### Comparison of defect formation energy and maximum shift of a host atom across point defects in crystals that contain zirconium

The table below lists the defect formation energy and maximum shift of a host atom of 7 point defects in crystals that contain zirconium, all calculated with PBEsol in the unnamed plane-wave code.

| crystal | crystal structure | defect | defect formation energy (eV) | max. shift of a host atom (Å) |
|---|---|---|---|---|
| ZrVC2 | P4/mmm | C vacancy (next to 2 V and 4 Zr), +1.5% biaxial strain in the (001) plane, cell of 31 atoms | 0.37 | 0.2 |
| SrZrNi4P4 | C2/m | Ni-on-P antisite (site 1 of 2), cell of 30 atoms | 1.67 | 0.1 |
| ZrCo2Si2 | I4/mmm | Co-on-Si antisite, cell of 25 atoms | 2.21 | 0.1 |
| Zr4CN3 | C2/m | C-on-N antisite (site 2 of 2), cell of 32 atoms | 2.44 | 0.0 |
| BaZrS3 | Pnma | S vacancy (next to 1 Zr), cell of 39 atoms | 3.13 | 0.4 |
| ZrHf3Ti2N6 | C2/m | N vacancy (next to 3 Hf, 1 Ti and 2 Zr), cell of 23 atoms | 3.28 | 0.1 |
| Zr2Rh | I4/mcm | Zr-on-Rh antisite, cell of 24 atoms | 3.70 | 0.1 |

Knowing the maximum shift of a host atom of a crystal in this table tells one little about its defect formation energy. The defect formation energy ranges from 0.37 eV for the C vacancy in ZrVC2 up to 3.70 eV for the Zr-on-Rh antisite in Zr2Rh. Defect energies here are for neutral defects, with atoms exchanged with the pure elements.